## Results for crystals of space group R-3m that contain nickel: band gaps

I computed the band gaps for 6 crystals of space group R-3m that contain nickel with PBEsol, using the unnamed plane-wave code, and collect the results in the following table. The column of mean atomic mass needs no calculation, since the formula determines it.

| crystal | band gap (eV) | mean atomic mass (u) |
|---|---|---|
| NiO2 | 1.2 | 30.23 |
| NiS2 | 0.1 | 40.94 |
| NiCl2 | 0.9 | 43.20 |
| AlNi3 | 0.0 | 50.77 |
| NiBr2 | 0.5 | 72.83 |
| NiAu | 0.0 | 127.83 |

Crystals with a higher mean atomic mass mostly have a smaller band gap. Not every pair follows this. For NiCl2 the mean atomic mass is 43.20 u and for NiS2 it is 40.94 u, so NiCl2 has the higher mean atomic mass, yet the band gap of NiCl2, 0.9 eV, is larger than that of NiS2, 0.1 eV.

With PBEsol, calculated band gaps usually come out smaller than measured values.